Here are 8 crystals of space group R-3c that contain sulfur, each with its volume per atom, elastic constant C11, Poisson's ratio and transverse speed of sound. The numbers come from calculations with PBEsol, run in VASP.

```
crystal  volume per atom (Å³)  C11 (GPa)  Poisson's ratio  transverse speed of sound (km/s)
SO3                       7.8     395.94           0.0869                             7.008
Al2S3                    17.1     183.21           0.2689                             4.385
ZnCS3                    16.7     134.12           0.3187                             2.809
Ga2S3                    18.0     154.56           0.3501                             2.687
LuBS3                    20.4     132.65           0.3292                             2.482
CaCS3                    22.2      68.93           0.3619                             2.315
In2S3                    22.0     126.10           0.3592                             2.246
ZrHgS3                   22.2     147.83           0.3618                             2.144
```

Crystals with a larger volume per atom tend to have a higher Poisson's ratio as well. Compare Al2S3 with ZnCS3. The volume per atom is 17.1 Å³ for Al2S3 and 16.7 Å³ for ZnCS3. The Poisson's ratio is 0.2689 for Al2S3 and 0.3187 for ZnCS3. So Al2S3 has the larger volume per atom but the lower Poisson's ratio. The series Al2S3 17.1 Å³, Ga2S3 18.0 Å³, In2S3 22.0 Å³ swaps one element for the next one down its group. Each swap raises the volume per atom.